**Data set: elastic constant C44, Young's modulus and elastic constant C11 of crystals of space group Fm-3m that contain indium**

The table below gives calculated elastic constant C44, Young's modulus and elastic constant C11 for 9 crystals of space group Fm-3m that contain indium, obtained with PET-MAD-S 1.6 as implemented in UPET 0.3.1.

\begin{tabular}{lrrr}
\hline
crystal & C44 (GPa) & Young's modulus (GPa) & C11 (GPa) \\
\hline
InPt7 & 56.0 & 130 & 253 \\
InMo3 & 76.0 & 100 & 218 \\
InAg7 & 39.3 & 69 & 95 \\
InCu7 & 85.2 & 140 & 159 \\
In2SnF6 & 7.6 & 21 & 36 \\
InPd7 & 62.8 & 116 & 187 \\
Sr3In & 17.0 & 19 & 23 \\
BaSrIn6 & 24.1 & 50 & 53 \\
Y6GaInC2 & 60.4 & 154 & 179 \\
\hline
\end{tabular}

In most cases, the entries with a higher elastic constant C44 are also those with a higher Young's modulus. One counter-example is InMo3, whose elastic constant C44 of 76.0 GPa is higher than the 56.0 GPa of InPt7. Even so, its Young's modulus is lower, at 100 GPa compared with 130 GPa. Across the set, elastic constant C44 ranges from 7.6 GPa for In2SnF6 to 85.2 GPa for InCu7.